The table below lists the calculated distance to the site's neighbours and change in volume per atom of 18 point defects in crystals that contain titanium. All values were obtained with r2SCAN+D3(BJ) in the unnamed code.

```
crystal     crystal structure                                             defect  mean distance to neighbours (Å)  change in volume (%)
Ti                       Cmmm  4.17% Hf, +3% biaxial strain in the (10-10) plane                             3.03                 0.672
Zr3TiTe7Se               P3m1                         Bi-doped, cell of 36 atoms                             2.99                -0.815
TiSn2Se6                P-3m1                                           12.5% In                             2.72                 0.120
TiNbSe                 P4/nmm                         Br-doped, cell of 24 atoms                             2.71                 0.771
TiSnSeS3                 P3m1                         In-doped, cell of 36 atoms                             2.69                 1.518
TiS2                CdI2 type                                             25% Br                             2.63                 5.085
TiSe2               CdI2 type                         Nb-doped, cell of 27 atoms                             2.58                 0.046
ZrTiSe2S2                P3m1                         As-doped, cell of 24 atoms                             2.54                -0.620
TiNb2PtS8                P3m1                         Hf-doped, cell of 48 atoms                             2.52                 0.713
Ba2ZrTiO6               Fm-3m                         Cl-doped, cell of 40 atoms                             2.35                 3.236
SrTiO3                 I4/mcm                         Si-doped, cell of 40 atoms                             2.34                 5.136
Ti8C5                    R-3m                          S-doped, cell of 26 atoms                             2.27                 2.547
HfTi4N5                  R-3m                          C-doped, cell of 40 atoms                             2.16                 0.356
Ti4AlN3              P6_3/mmc                                            16.7% C                             2.12                 0.843
Zr3TiO8                 I-42m                         Hf-doped, cell of 48 atoms                             2.04                -0.130
LaTiO3                   Pnma                         Sn-doped, cell of 40 atoms                             2.04                 1.868
BaTiO3                   P4mm                          W-doped, cell of 40 atoms                             1.95                -0.499
Sr2TiO4                I4/mmm                          W-doped, cell of 63 atoms                             1.94                 0.700
```

Comparing the change in volume per atom with the distance to the site's neighbours across the table reveals no consistent pattern. The change in volume per atom is almost equal for Hf-doped TiNb2PtS8 (0.713 %) and W-doped Sr2TiO4 (0.700 %), whereas the distance to the site's neighbours is 2.52 Å for the former and 1.94 Å for the latter.